Calculations with PBE, carried out in FLEUR, provide the degree of spin polarisation near the Fermi level and net spin moment per atom of the 12 crystals of two elements listed below. The mean atomic mass is not a calculated result. It follows directly from the chemical formula.

| crystal | structure | degree of spin polarisation (%) | mean atomic mass (u) | net moment per atom (μB) |
|---|---|---|---|---|
| NiMo | P4/mmm | 12.92 | 77 | 0.04 |
| AlFe | CsCl type | 76.55 | 41 | 0.35 |
| Ni7Au | P4/mmm | 80.00 | 76 | 0.54 |
| FeB | Pnma | 71.56 | 33 | 0.58 |
| Fe2Si | P-3m1 | 58.36 | 47 | 0.67 |
| FeNi3 | Pmmn | 62.56 | 58 | 1.17 |
| PrMg | CsCl type | 86.72 | 83 | 1.33 |
| ScFe5 | P6/mmm | 13.56 | 54 | 1.51 |
| MnFe | CsCl type | 50.25 | 55 | 1.56 |
| Fe3Ge | Cu3Au type | 53.10 | 60 | 1.60 |
| FeCo3 | P-6m2 | 60.74 | 58 | 1.81 |
| FeCo | C2/m | 59.06 | 57 | 2.19 |

No clear relation between degree of spin polarisation near the Fermi level and net spin moment per atom is apparent in this table.